For 12 crystals of two elements, the Fermi velocities were calculated with LDA, using PySCF 2.15.1, and are listed in the table. The crystal structures had been relaxed with r2SCAN before these calculations. The column for mean atomic mass needs no calculation, since the formula determines it.

| crystal | mean Fermi velocity (×10⁵ m/s) | mean atomic mass (u) |
|---|---|---|
| Ta3Cu (Cu3Au type) | 3.92 | 151.6 |
| LuAu (CsCl type) | 7.07 | 186.0 |
| MoB2 (P6/mmm) | 6.49 | 39.2 |
| CdTe (rock salt) | 5.71 | 120.0 |
| InAs (rock salt) | 8.57 | 94.9 |
| LaTe (NiAs type) | 4.25 | 133.3 |
| LaI (NiAs type) | 4.09 | 132.9 |
| CuAg (P4/nmm) | 10.93 | 85.7 |
| Ta3Ru (P4/mmm) | 5.42 | 161.0 |
| InAg (P3m1) | 9.16 | 111.3 |
| AlSb (I-4m2) | 11.48 | 74.4 |
| CrB2 (P6/mmm) | 2.94 | 24.5 |

Knowing the mean atomic mass of a crystal here says little about its Fermi velocity. Of all entries, CrB2 shows the lowest Fermi velocity, 2.94 ×10⁵ m/s, while AlSb shows the highest, 11.48 ×10⁵ m/s.